Below are band gaps of 16 crystals of space group Fm-3m. We calculated them with FLEUR at the PBE level. Before these calculations, all structures had been relaxed with LDA. The column for mean atomic mass comes from the formula alone.

| crystal | mean atomic mass (u) | band gap (eV) |
|---|---|---|
| LiAg7 | 95.3 | 0.000 |
| LiPd7 | 94.0 | 0.000 |
| FePb2I6 | 136.8 | 0.000 |
| LiPt7 | 171.6 | 0.000 |
| Zn6WO8 | 46.9 | 0.000 |
| TaPb2BiO6 | 90.0 | 0.404 |
| Sr2FeI6 | 110.3 | 0.618 |
| Cs2InBiF6 | 70.4 | 1.543 |
| TaAlGe2O6 | 44.9 | 2.054 |
| Cs2TeCl6 | 67.3 | 2.402 |
| Ba2ZrTiO6 | 51.0 | 2.475 |
| Sr2ZrTiO6 | 41.0 | 2.554 |
| Cs2SnCl6 | 66.4 | 2.580 |
| BaSrHf2O6 | 67.8 | 3.830 |
| Ba2ZrSnO6 | 58.1 | 4.405 |
| Li6MgCl8 | 23.3 | 6.420 |

In this table, the band gap tends to drop as the mean atomic mass rises. Cs2InBiF6 breaks the pattern when set beside Zn6WO8. Its mean atomic mass is higher (70.4 u against 46.9 u). Its band gap, however, is larger (1.543 eV against 0.000 eV). PBE usually underestimates band gaps relative to measurements.